# Point defects in crystals that contain platinum: defect formation energy and outward shift of the neighbours

The table below gives the defect formation energy and outward shift of the neighbours of 9 point defects in crystals that contain platinum, which I calculated with PBEsol in VASP 6.6.1.

\begin{tabular}{lrrrr}
\hline
crystal & crystal structure & defect & defect formation energy (eV) & mean outward shift of neighbours (Å) \\
\hline
PtSe2 & CdI2 type & Pt vacancy, cell of 26 atoms & 2.159 & 0.116 \\
AlPt5P & P4/mmm & Pt-on-Al antisite, cell of 28 atoms & 3.690 & 0.024 \\
PdPt & R-3m & Pd-on-Pt antisite, cell of 32 atoms & 0.004 & 0.000 \\
TiPt7Si8 & Pm & Si vacancy (site 2 of 8), cell of 31 atoms & 1.456 & -0.004 \\
Al2NiCuPt & P3m1 & Al vacancy (next to 3 Al, 3 Cu, 2 Ni and 3 Pt), cell of 29 atoms & 3.108 & -0.032 \\
Pt2Si & Fmmm & Si vacancy, +1.2\% biaxial strain in the (110) plane, cell of 23 atoms & 0.980 & -0.035 \\
K2PtCl6 & Fm-3m & Cl vacancy, cell of 35 atoms & 1.744 & -0.080 \\
Hf2PtIrSi2 & Pmc2\_1 & Si vacancy (site 2 of 2), cell of 23 atoms & 3.159 & -0.087 \\
Pt2Si3 & P6\_3/mmc & Pt vacancy, cell of 29 atoms & 1.088 & -0.133 \\
\hline
\end{tabular}

I see no clear relation between defect formation energy and outward shift of the neighbours in this table. Of all entries, the Pt vacancy in PtSe2 shows the largest outward shift of the neighbours (0.116 Å) and the Pt vacancy in Pt2Si3 the smallest (-0.133 Å). The defects are neutral, and their energies are for atoms exchanged with the pure elements.